The table lists the mean nearest-neighbour distance and density of 19 crystals of space group Cm that contain tin, calculated with PBEsol in GPAW.

```
crystal      mean nearest-neighbour distance (Å)  density (g/cm³)
Si5GeSnC5                                  1.962            4.287
HfGeSn2N4                                  1.982            7.448
HfSn3O8                                    1.994            6.458
Si5GeSnC3                                  1.997            4.139
CdSnO2                                     2.123            6.021
Si8GeSn2C                                  2.274            3.484
Si8Ge6SnC                                  2.275            4.032
GeSnPb3C3                                  2.284            8.648
ZnCu2SnSe3S                                2.346            5.507
Si7Sn                                      2.379            3.028
Si5Ge2Sn                                   2.392            3.761
Si2Ge3Sn                                   2.437            4.601
SiGe8Sn                                    2.454            5.108
SiGe6Sn                                    2.459            5.060
SiGe3Sn2                                   2.495            5.141
NbSn3Se2S6                                 2.515            4.679
Hf2Sn2SeS7                                 2.541            5.369
Cd2Sn2SeS3                                 2.715            5.903
CdHgSn2Te4                                 2.830            7.139
```

Knowing the density of a crystal in this table says little about its mean nearest-neighbour distance. Of all entries, CdHgSn2Te4 reaches the largest mean nearest-neighbour distance with 2.830 Å, while Si5GeSnC5 stays at 1.962 Å, the smallest value listed.